# Computed density and density of states near the Fermi level for crystals that contain platinum

The table below lists the density and density of states near the Fermi level of 15 crystals that contain platinum, calculated with revPBE in SIESTA. The chemical formula fixes the mean atomic mass, so this quantity requires no calculation.

<table>
<tr><th>crystal</th><th>structure</th><th>mean atomic mass (u)</th><th>density (g/cm³)</th><th>DOS within 0.2 eV of the Fermi level (states/eV per atom)</th></tr>
<tr><td>Ni2PtIrSi4</td><td>Pm</td><td>77</td><td>9.22</td><td>0.3</td></tr>
<tr><td>PtS2</td><td>Pnnm</td><td>86</td><td>7.73</td><td>0.5</td></tr>
<tr><td>NiPtSiGe</td><td>Pmn2_1</td><td>89</td><td>9.84</td><td>0.3</td></tr>
<tr><td>PdPt2RuSi4</td><td>Pm</td><td>89</td><td>9.74</td><td>0.4</td></tr>
<tr><td>PdPtSi2</td><td>Pmn2_1</td><td>89</td><td>9.60</td><td>0.3</td></tr>
<tr><td>TiPtSi</td><td>F222</td><td>90</td><td>9.67</td><td>0.9</td></tr>
<tr><td>PdPt3Si3Ge</td><td>Pm</td><td>106</td><td>11.00</td><td>0.3</td></tr>
<tr><td>PtSi</td><td>Pnma</td><td>112</td><td>11.87</td><td>0.3</td></tr>
<tr><td>TiPt</td><td>CsCl type</td><td>121</td><td>12.33</td><td>1.5</td></tr>
<tr><td>CuPt</td><td>R-3m</td><td>129</td><td>15.07</td><td>0.4</td></tr>
<tr><td>PtRu2</td><td>C2/c</td><td>132</td><td>15.15</td><td>1.1</td></tr>
<tr><td>ZrPt</td><td>CsCl type</td><td>143</td><td>12.53</td><td>1.1</td></tr>
<tr><td>PtRh</td><td>R-3m</td><td>149</td><td>16.44</td><td>1.8</td></tr>
<tr><td>PdPt</td><td>P4/mmm</td><td>151</td><td>16.03</td><td>1.9</td></tr>
<tr><td>PdPt</td><td>CsCl type</td><td>151</td><td>15.84</td><td>1.3</td></tr>
</table>

A mean density of states near the Fermi level of 0.4 states/eV per atom is found for the 7 crystals that contain silicon, against 1.2 states/eV per atom for all others in the table. As a rule, though with some exceptions, the density of states near the Fermi level is higher for crystals whose mean atomic mass is higher. Compared with PtS2, PdPt3Si3Ge has a higher mean atomic mass (106 u versus 86 u) but a lower density of states near the Fermi level (0.3 states/eV per atom versus 0.5 states/eV per atom), contrary to the general pattern.

revPBE usually gives volumes slightly larger than measured, and so densities slightly too low.